The shear modulus, elastic constant C11 and maximum zone-centre phonon frequency without LO shift of crystals of three elements

Using MACE at the MACE-MPA-0 level, we obtain the shear modulus, elastic constant C11 and maximum zone-centre phonon frequency without LO shift for 11 crystals of three elements. The table below summarizes them.

```
crystal     structure  shear modulus (GPa)  C11 (GPa)  max. phonon at Γ, no LO shift (cm⁻¹)
HfTiN2         P4/mmm               137.29        453                                506.85
Hf3Si3N8         R-3m               139.35        436                                840.56
CoNi9Pt2       P4/mmm                97.32        304                                254.53
Li8RhO6        P6_3cm                33.43        126                                598.17
CoAuSn2         P-3m1                39.01        145                                197.25
Hf3NbO8         Pm-3m               104.38        580                                663.55
Co3Pd2Si10       C2/m                50.11        238                                361.80
CoNiPd2          P3m1                60.70        263                                264.29
RhIrW6           Pm-3               105.22        541                                145.96
BaSrO4           I422                23.23        108                                803.89
Mg3Cu3As4       P-43m                20.54         83                                259.14
```

Hf3NbO8 shows the highest elastic constant C11 in the table (580 GPa), while Mg3Cu3As4 shows the lowest (83 GPa). As a rule, though not without exception, the crystals with the higher elastic constant C11 also show the higher shear modulus. One exception concerns Hf3NbO8 and Hf3Si3N8: Hf3NbO8 has the higher elastic constant C11, 580 GPa compared with 436 GPa, but its shear modulus, 104.38 GPa, is lower than the 139.35 GPa of Hf3Si3N8. If we separate the 3 crystals that contain hafnium from the rest, their mean elastic constant C11 is 490 GPa, against 226 GPa for the remainder.